**Calculated electron affinity, band gap and ionisation energy of films that contain tellurium**

This table brings together 11 films that contain tellurium and reports their electron affinity, band gap and ionisation energy, which we compute with PBEsol in VASP. The structures we use had previously been relaxed with a different method, PBE.

| crystal | crystal structure | film | electron affinity (eV) | band gap (eV) | ionisation energy (eV) |
|---|---|---|---|---|---|
| Rb2TeCl6(111) | Fm-3m | 18.3 Å | 3.58 | 2.65 | 6.23 |
| Na2Au2TeSe(010) | Amm2 | 9.3 Å | 3.24 | 1.96 | 5.20 |
| Cd2TeSe(11-20) | P3m1 | 9.1 Å | 4.19 | 1.44 | 5.62 |
| GeSn2Te2Se(11-20) | P3m1 | 4.3 Å | 3.92 | 0.90 | 4.82 |
| Ga2SiTe(11-20) | P3m1 | 8.3 Å | 4.06 | 0.87 | 4.92 |
| Ge2SnTeSe2(11-20) | P3m1 | 8.3 Å | 4.13 | 0.76 | 4.90 |
| As2Te3(100) | C2/m | 13.9 Å | 4.37 | 0.49 | 4.86 |
| Sn4PbTe5(110) | I4/mmm | 9.7 Å | 3.94 | 0.40 | 4.34 |
| Sc2Te2Se(11-20) | P-6m2 | 4.4 Å | 4.64 | 0.39 | 5.03 |
| Pb3Te2S(10-10) | P-3m1 | 11.7 Å | 4.22 | 0.39 | 4.61 |
| P2Te3(010) | Pnma | 5.8 Å | 4.50 | 0.31 | 4.81 |

As a rule, the crystals with the larger band gap show the smaller electron affinity. Compare Cd2TeSe(11-20) with Sn4PbTe5(110): the band gap of Cd2TeSe(11-20), 1.44 eV, exceeds that of Sn4PbTe5(110), 0.40 eV, yet the electron affinity of Cd2TeSe(11-20), 4.19 eV, is larger than the 3.94 eV of Sn4PbTe5(110). The electron affinity ranges from 3.24 eV for Na2Au2TeSe(010) to 4.64 eV for Sc2Te2Se(11-20).